### A look at the lattice thermal conductivity at 300 K, minimum direct gap and maximum zone-centre phonon frequency without LO shift of crystals of space group I4_1/amd

Using VASP and r2SCAN, I worked out the lattice thermal conductivity at 300 K, minimum direct gap and maximum zone-centre phonon frequency without LO shift of 6 crystals of space group I4_1/amd. The results are gathered in the table.

```
crystal  lattice thermal conductivity at 300 K (W/(m K))  minimum direct gap (eV)  max. phonon at Γ, no LO shift (cm⁻¹)
Si2Sn                                               46.3                    0.247                                 436.6
YInN2                                                9.6                    1.798                                 505.8
TiO2                                                11.5                    2.822                                 638.7
Si2Ge                                               71.8                    0.660                                 489.4
LuInN2                                              12.7                    1.550                                 511.7
ScInN2                                              14.3                    2.147                                 522.3
```

Of all the crystals in the table, Si2Ge has the highest lattice thermal conductivity at 300 K, 71.8 W/(m K). The lowest lattice thermal conductivity at 300 K, 9.6 W/(m K), belongs to YInN2. The lattice thermal conductivity at 300 K and the minimum direct gap largely move against each other: the higher the one, the smaller the other, as a rule. The rule does not hold for TiO2 compared with YInN2. Its lattice thermal conductivity at 300 K is higher (11.5 W/(m K) versus 9.6 W/(m K)), but its minimum direct gap is larger (2.822 eV versus 1.798 eV). If I separate the 3 crystals that contain indium from the others, their mean lattice thermal conductivity at 300 K comes to 12.2 W/(m K), compared with 43.2 W/(m K).